Listed here are 16 films that contain aluminium with their surface energy and mean nearest-neighbour distance. The values were calculated with SevenNet-0+D3(BJ), using SevenNet.

| crystal | crystal structure | film | surface energy (J/m²) | mean nearest-neighbour distance (Å) |
|---|---|---|---|---|
| ScAl5N6(010) | C2/m | 8.8 Å | 3.94 | 1.944 |
| AlN(10-10) | wurtzite | 13.5 Å | 2.56 | 1.848 |
| Al2O3(0001) | R-3c | 4.4 Å | 2.07 | 1.745 |
| ScAl3N4(11-20) | P3m1 | 6.4 Å | 2.06 | 1.858 |
| InAlN2(110) | I-42d | 8.4 Å | 2.02 | 1.921 |
| Al4C3(10-11) | R-3m | 14.4 Å | 1.89 | 1.960 |
| GaAlN2(110) | P4/mmm | 10.4 Å | 1.31 | 2.034 |
| AlGaO3(010) | Cc | 11.2 Å | 1.15 | 1.738 |
| AlInCdO4(11-20) | R3m | 5.0 Å | 1.13 | 1.956 |
| GaAlP2(11-20) | P3m1 | 5.8 Å | 1.00 | 2.335 |
| Al2Ga2InP5(100) | Imm2 | 5.9 Å | 0.99 | 2.362 |
| AlGaInP3(010) | Cm | 7.9 Å | 0.93 | 2.364 |
| Al2InAs2P(010) | Cm | 4.1 Å | 0.71 | 2.398 |
| Al2GaSb3(010) | Imm2 | 13.0 Å | 0.69 | 2.647 |
| AlInO3(100) | C2/m | 18.9 Å | 0.65 | 1.852 |
| GaAlSb2(11-20) | P3m1 | 8.7 Å | 0.57 | 2.645 |

The mean nearest-neighbour distance ranges from 1.738 Å for AlGaO3(010) to 2.647 Å for Al2GaSb3(010). There is a general tendency for the mean nearest-neighbour distance to be smaller in crystals with a higher surface energy. Compared with AlGaO3(010), ScAl5N6(010) has the higher surface energy (3.94 J/m² against 1.15 J/m²) and yet the larger mean nearest-neighbour distance (1.944 Å against 1.738 Å).